**Crystals of three elements, calculated net spin moments per atom**

For 13 crystals of three elements, the net spin moments per atom were calculated with LDA in CP2K and are given in the table. All calculations use structures relaxed earlier with r2SCAN. The mean atomic mass column follows directly from each formula.

```
crystal   structure  mean atomic mass (u)  net moment per atom (μB)
MnFeO3          R3c                    32                      1.54
Fe3NiB2        Cmcm                    41                      1.04
Cr3NiAs4      P-3m1                    64                      1.03
Y3MnO6        P-62m                    42                      0.40
NiCO3          R-3c                    24                      0.40
In2NiO4      spinel                    50                      0.29
CoNiSn2        Pmma                    89                      0.20
TiAlO3          R3c                    25                      0.20
Y3TiO6        P-62m                    41                      0.07
CsMnI3     P6_3/mmc                   114                      0.00
BiFeO3          R3c                    63                      0.00
MgNiO2         R-3m                    29                      0.00
MnNF         Pmn2_1                    29                      0.00
```

Sorting by net spin moment per atom gives no recognisable order in mean atomic mass.